The table holds calculated Debye temperature, lattice parameter a and elastic constant C44 for 6 crystals of space group P4/mmm that contain nitrogen. The method was rev-vdW-DF2, and the program was CP2K 2026.2.

```
crystal  elastic Debye temperature (K)  a (Å)  C44 (GPa)
TiMoN2                           640.9   3.03         92
TiNbN2                           747.5   3.07        122
TiNbCN                           818.2   3.09        165
HfTiN2                           632.9   3.11        141
HfNbCN                           606.3   3.21        146
ZrNbCN                           712.9   3.24        152
```

Of all the crystals, ZrNbCN has the largest lattice parameter a. It is 3.24 Å. At the other end stands TiMoN2, with 3.03 Å. Sort the crystals by elastic constant C44. The lattice parameter a then mostly grows as well. So a higher elastic constant C44 tends to mean a larger lattice parameter a. The trend has exceptions. One is TiNbCN. Its elastic constant C44 is 165 GPa, above the 146 GPa of HfNbCN. But its lattice parameter a, 3.09 Å, is smaller than the 3.21 Å of HfNbCN. Now group the crystals. Those that contain carbon number 3. Their lattice parameter a averages 3.18 Å, against 3.07 Å for the others.